### Results for films with (11-20) faces that contain nitrogen: band gap, ionisation energy and electron affinity

We calculated the band gap, ionisation energy and electron affinity of 8 films with (11-20) faces that contain nitrogen with HSE06, using VASP. The values are collected below.

| crystal | crystal structure | film | band gap (eV) | ionisation energy (eV) | electron affinity (eV) |
|---|---|---|---|---|---|
| MgCN2(11-20) | P6_3/mmc | 8.1 Å | 4.3 | 5.938 | 1.648 |
| GaBN2(11-20) | P3m1 | 5.7 Å | 3.2 | 5.858 | 2.695 |
| AlBPN(11-20) | P3m1 | 7.9 Å | 2.6 | 5.634 | 3.037 |
| AlBN2(11-20) | R3m | 4.3 Å | 2.3 | 5.550 | 3.210 |
| Hf2CN4(11-20) | P-3m1 | 3.5 Å | 2.7 | 5.453 | 2.797 |
| ZrZnN2(11-20) | P3m1 | 9.8 Å | 3.3 | 4.866 | 1.566 |
| ScBN2(11-20) | P3m1 | 4.6 Å | 2.2 | 3.730 | 1.507 |
| Mg3N2(11-20) | R-3c | 10.8 Å | 1.4 | 3.292 | 1.930 |

Of all entries, MgCN2(11-20) reaches the highest ionisation energy with 5.938 eV, while Mg3N2(11-20) stays at 3.292 eV, the lowest value listed. There is a general tendency for the ionisation energy to be higher in crystals where the band gap is larger. An exception appears with ZrZnN2(11-20), whose band gap of 3.3 eV exceeds that of AlBPN(11-20) (2.6 eV). Its ionisation energy, 4.866 eV, is nevertheless lower than that of AlBPN(11-20), 5.634 eV.